What follows is a table of 7 point defects in crystals that contain iodine, each given with its substitution energy, change in volume per atom and distance to the site's neighbours. None of these figures was measured: they come from calculations with PET-MAD-S 1.6, carried out in UPET.

```
crystal   crystal structure                                                                 defect  substitution energy (eV)  change in volume (%)  mean distance to neighbours (Å)
Cs2TeI6               Fm-3m                                             Hf-doped, cell of 36 atoms                    −4.584                 −0.66                           2.8510
CsRbPtI6              F-43m                                             Ba-doped, cell of 36 atoms                    −2.409                 −1.14                           3.8947
Cs2SnI6               Fm-3m                                             Ga-doped, cell of 36 atoms                     0.656                 −1.49                           2.8134
InI                    Cmcm                                             Cd-doped, cell of 28 atoms                     0.687                 −1.97                           3.3183
In2IBr                 Amm2                                             Se-doped, cell of 24 atoms                     0.890                 −2.45                           2.7748
Mg2AsI                 P3m1  Li-doped, −0.75% biaxial strain in the (0001) plane, cell of 36 atoms                     1.139                 −0.31                           2.4713
MgHf2IN3             P4/mmm                                             Cu-doped, cell of 28 atoms                     2.824                  0.27                           2.2797
```

Crystals with a larger distance to the site's neighbours tend, on the whole, to have a lower substitution energy. The trend fails for Ba-doped CsRbPtI6 against Hf-doped Cs2TeI6: Ba-doped CsRbPtI6 leads in distance to the site's neighbours (3.8947 Å against 2.8510 Å), but its substitution energy is higher (−2.409 eV against −4.584 eV). All defects are taken to be neutral. Their energies are given for atoms exchanged with the pure elements.